### Crystals that contain yttrium: calculated Debye temperature, lattice thermal conductivity at 300 K, Poisson's ratio and Young's modulus

Here are the Debye temperature, lattice thermal conductivity at 300 K, Poisson's ratio and Young's modulus I calculated for 11 crystals that contain yttrium, using PET-OMAD-S as implemented in UPET 0.3.1.

| crystal | structure | elastic Debye temperature (K) | lattice thermal conductivity at 300 K (W/(m K)) | Poisson's ratio | Young's modulus (GPa) |
|---|---|---|---|---|---|
| YScN2 | Pmmn | 711 | 10 | 0.194 | 321.92 |
| YSc3InN5 | R3m | 671 | 9 | 0.227 | 301.49 |
| Y2Sc2InN5 | C2/m | 615 | 6 | 0.232 | 275.65 |
| YSc2In2N5 | R-3m | 592 | 8 | 0.243 | 274.89 |
| YScInN3 | P3m1 | 558 | 8 | 0.266 | 248.17 |
| YScIn2N4 | P2/m | 523 | 7 | 0.276 | 237.01 |
| YTaO4 | C2/c | 458 | 5 | 0.293 | 197.87 |
| YNiSb | half-Heusler | 341 | 8 | 0.250 | 145.01 |
| KYS2 | R-3m | 340 | 5 | 0.231 | 71.26 |
| YPtSb | half-Heusler | 271 | 6 | 0.285 | 134.71 |
| YTlSe2 | R-3m | 203 | 1 | 0.268 | 58.93 |

The Young's modulus follows the lattice thermal conductivity at 300 K fairly well, in the sense that crystals whose lattice thermal conductivity at 300 K is higher mostly have a higher Young's modulus too. Not every pair fits, though. YNiSb has a lattice thermal conductivity at 300 K of 8 W/(m K) and Y2Sc2InN5 one of 6 W/(m K), so YNiSb is the one with the higher lattice thermal conductivity at 300 K, and still its Young's modulus of 145.01 GPa is lower than the 275.65 GPa of Y2Sc2InN5.